# Calculated minimum direct gap and Poisson's ratio for crystals that contain zinc

Calculated with r2SCAN in the unnamed plane-wave code: minimum direct gap and Poisson's ratio of 7 crystals that contain zinc.

| crystal | structure | minimum direct gap (eV) | Poisson's ratio |
|---|---|---|---|
| MgZnSn2O6 | R3 | 2.838 | 0.3160 |
| Zn5HgTe5S | P3m1 | 0.270 | 0.3095 |
| ZnGa2O4 | spinel | 3.417 | 0.3073 |
| MgZnGe2O6 | R3 | 3.934 | 0.2977 |
| Sc2ZnO4 | spinel | 3.662 | 0.2909 |
| Zn2SiGeAs4 | I-4 | 1.084 | 0.2396 |
| NaScZn4P4 | P2/m | 0.453 | 0.2311 |

Of all entries, MgZnSn2O6 shows the highest Poisson's ratio (0.3160) and NaScZn4P4 the lowest (0.2311). In this table, Poisson's ratio and minimum direct gap show no clear relation.